Listed below are 6 point defects in crystals that contain aluminium together with their maximum gap near the Fermi level, change in volume per atom and distance to the site's neighbours, as calculated in GPAW at the SCAN level.

| crystal | crystal structure | defect | max. gap near the Fermi level (eV) | change in volume (%) | mean distance to neighbours (Å) |
|---|---|---|---|---|---|
| Al2B3As5 | C2 | 16.7% Ge | 1.013 | 5.210 | 2.45 |
| Al2GaN3 | P3m1 | Hg-doped, cell of 24 atoms | 1.726 | 3.100 | 2.19 |
| Sc2Al3GaN6 | Amm2 | 16.7% C | 1.820 | 2.299 | 2.14 |
| AlGa2N3 | I-4m2 | Sn-doped, cell of 30 atoms | 2.270 | 3.600 | 2.10 |
| Ga3AlN4 | P-43m | 16.7% Sn | 1.962 | 5.293 | 2.08 |
| Zn2Al3GaO8 | R-3m | Cu-doped, cell of 28 atoms | 2.701 | 0.022 | 1.96 |

Of the crystals listed, Cu-doped Zn2Al3GaO8 has the largest maximum gap near the Fermi level (2.701 eV) and Al2B3As5 with 16.7% Ge the smallest (1.013 eV). As a general trend, a crystal with a larger distance to the site's neighbours tends to have a smaller maximum gap near the Fermi level. Compare Sn-doped AlGa2N3 with Ga3AlN4 with 16.7% Sn. The distance to the site's neighbours is 2.10 Å for Sn-doped AlGa2N3 and 2.08 Å for Ga3AlN4 with 16.7% Sn, so Sn-doped AlGa2N3 has the larger distance to the site's neighbours, but its maximum gap near the Fermi level is larger: 2.270 eV against 1.962 eV.